For 13 crystals that contain bromine, the formation energy and band gap were calculated with PBEsol in Quantum ESPRESSO 7.5. The values are given below. The mean atomic mass is not a calculated result. It follows from the formula.

```
crystal	structure	mean atomic mass (u)	formation energy (eV/atom)	band gap (eV)
Cu6Br3N	Fm-3m	63	0.24	0.308
Au2BrCl	Amm2	127	0.07	0.000
FeCuBr4	Cmmm	73	-0.50	0.000
LiBiBr6	R-3	87	-0.72	0.000
NbBrN	Pmn2_1	62	-0.93	0.000
NaLiB2Br8	Amm2	58	-0.96	4.479
BaBiS2Br	I4mm	98	-1.14	0.000
LaCBrN2	P2_1/m	52	-1.24	3.277
K3SbBr6	Fm-3m	72	-1.36	2.792
Cs2Pb2IBr2Cl3	Fmmm	107	-1.44	1.501
Cs3SbBr6	Fm-3m	100	-1.45	2.768
LiBr	NiAs type	43	-1.67	4.960
K3BrCl2	P-3m1	45	-1.95	4.532
```

A tendency is seen for the band gap to be smaller in crystals whose formation energy is higher. Against the tendency, the band gap of NaLiB2Br8 is larger than that of Cs2Pb2IBr2Cl3 (4.479 eV against 1.501 eV), although NaLiB2Br8 has the higher formation energy (−0.96 eV/atom against −1.44 eV/atom). An exception is also observed between Cu6Br3N and LiBiBr6. With formation energy values of 0.24 eV/atom and −0.72 eV/atom, the higher formation energy belongs to Cu6Br3N. However, the band gap of Cu6Br3N (0.308 eV) is larger than that of LiBiBr6 (0.000 eV).